# Comparison of density, maximum atomic spin moment and degree of spin polarisation near the Fermi level across crystals of space group P4/nmm

Listed below are the density, maximum atomic spin moment and degree of spin polarisation near the Fermi level of 6 crystals of space group P4/nmm. None of the values is taken from experiment: each was calculated with r2SCAN, with the unnamed code used for the runs.

| crystal | density (g/cm³) | max. spin moment of an atom (μB) | degree of spin polarisation (%) |
|---|---|---|---|
| CaMnPF | 3.7 | 3.349 | 20.7 |
| LaCoSi | 6.2 | 0.622 | 17.7 |
| MnPbPF | 7.2 | 3.246 | 13.3 |
| ZrRuN | 8.1 | 0.512 | 4.5 |
| ThCo2Ge2 | 10.0 | 0.847 | 2.3 |
| DyPt2Si2 | 11.7 | 4.673 | 74.5 |

At one end of the range lies DyPt2Si2, whose density of 11.7 g/cm³ is the highest in the table. At the other end lies CaMnPF, with 3.7 g/cm³. The density and the maximum atomic spin moment appear to vary independently of each other in this set.